**Band gap, shear modulus and transverse speed of sound of crystals of space group P2/m**

The calculations used PBEsol in VASP and cover 9 crystals of space group P2/m. For each, the table gives the band gap, shear modulus and transverse speed of sound.

| crystal | band gap (eV) | shear modulus (GPa) | transverse speed of sound (km/s) |
|---|---|---|---|
| YGa2InN4 | 0.2 | 54.9 | 2.7 |
| MgZn4CdO6 | 0.6 | 63.4 | 3.1 |
| KYSO | 2.1 | 37.6 | 3.3 |
| Y2ScGaN4 | 0.4 | 99.7 | 4.1 |
| YScInN3 | 1.0 | 108.4 | 4.1 |
| Y2ScInN4 | 0.7 | 110.6 | 4.2 |
| YAl2InN4 | 1.4 | 123.8 | 4.5 |
| YSc2GaN4 | 0.4 | 118.2 | 4.7 |
| Y2ScAlN4 | 0.2 | 117.6 | 4.7 |

- On the whole, the transverse speed of sound and the shear modulus rise together, with a higher transverse speed of sound mostly matching a higher shear modulus.
- The tendency does not hold for Y2ScAlN4 and YAl2InN4. Although Y2ScAlN4 has a higher transverse speed of sound, 4.7 km/s compared with 4.5 km/s, its shear modulus of 117.6 GPa is lower than the 123.8 GPa of YAl2InN4.
- The series Y2ScAlN4 4.7 km/s, Y2ScGaN4 4.1 km/s, Y2ScInN4 4.2 km/s replaces one element by the next one down its group. The transverse speed of sound does not follow this order in a single direction.

With PBEsol, calculated band gaps usually fall below measured values.